### A survey of density of states near the Fermi level and defect formation energy in point defects in crystals that contain titanium

Calculations with PBE in VASP supplied the density of states near the Fermi level and defect formation energy for the 10 point defects in crystals that contain titanium listed here.

| crystal | crystal structure | defect | DOS within 0.4 eV of the Fermi level (states/eV per atom) | defect formation energy (eV) |
|---|---|---|---|---|
| Ti3Pt | Pm-3n | H interstitial, cell of 33 atoms | 1.11 | -0.506 |
| Ti2CdPb | I4/mmm | Cd interstitial, cell of 33 atoms | 0.96 | 3.841 |
| Ti3IrSi4 | Pmc2_1 | Ti vacancy (site 3 of 3), cell of 31 atoms | 0.57 | 2.026 |
| Ti2AlC | P6_3/mmc | Ti vacancy, cell of 31 atoms | 0.55 | 5.549 |
| TiVO4 | Cmmm | O vacancy (next to 1 Ti and 2 V), cell of 23 atoms | 0.42 | 3.238 |
| ZrTiN2 | R-3m | N vacancy, cell of 27 atoms | 0.41 | 2.708 |
| ZrTi3N4 | Cmmm | B interstitial, cell of 33 atoms | 0.38 | 4.160 |
| TiNb2CN2 | P-3m1 | Ti vacancy, cell of 23 atoms | 0.34 | 2.750 |
| TiRu | CsCl type | N interstitial, cell of 33 atoms | 0.34 | 0.073 |
| Ba3Ti2TaO9 | P4/mmm | Ta-on-Ti antisite, cell of 30 atoms | 0.23 | 1.051 |

In this table, the density of states near the Fermi level and the defect formation energy show no clear relation to each other. Among these crystals, the Ti vacancy in Ti2AlC has the highest defect formation energy, at 5.549 eV, and the H interstitial in Ti3Pt the lowest, at -0.506 eV. Only neutral defects are treated, and the energies assume that atoms are exchanged with the pure elements.